This table contains 7 films with (001) faces. For each, the electron affinity and minimum direct gap were calculated with LDA in CP2K 2026.2. All calculations start from structures relaxed earlier with PBEsol.

\begin{tabular}{lrrrr}
\hline
crystal & crystal structure & film & electron affinity (eV) & minimum direct gap (eV) \\
\hline
Sc2AlN3(001) & I4/mmm & 6.5 Å & 2.756 & 0.6 \\
SiGeO4(001) & P2\_1 & 14.0 Å & 5.632 & 2.6 \\
Sc2InN3(001) & Immm & 14.4 Å & 3.788 & 0.3 \\
Al2Ga2SiO8(001) & C2/m & 22.3 Å & 5.278 & 1.7 \\
Na3AsS4(001) & I-43m & 10.5 Å & 4.356 & 1.6 \\
SnTe(001) & rock salt & 12.6 Å & 3.923 & 0.4 \\
BiVO4(001) & I4\_1/a & 5.8 Å & 5.022 & 2.6 \\
\hline
\end{tabular}

In the table, the electron affinity of SiGeO4(001) (5.632 eV) is the largest, and that of Sc2AlN3(001) (2.756 eV) the smallest. Ordering the crystals by minimum direct gap shows that the electron affinity is generally larger where the minimum direct gap is larger.

The tendency does not hold for Sc2AlN3(001) compared with Sc2InN3(001). Although the minimum direct gap of Sc2AlN3(001) is larger, at 0.6 eV against 0.3 eV, its electron affinity of 2.756 eV is smaller than the 3.788 eV of Sc2InN3(001). Splitting the table gives 3 crystals that contain oxygen, with a mean electron affinity of 5.311 eV. The other crystals average 3.706 eV.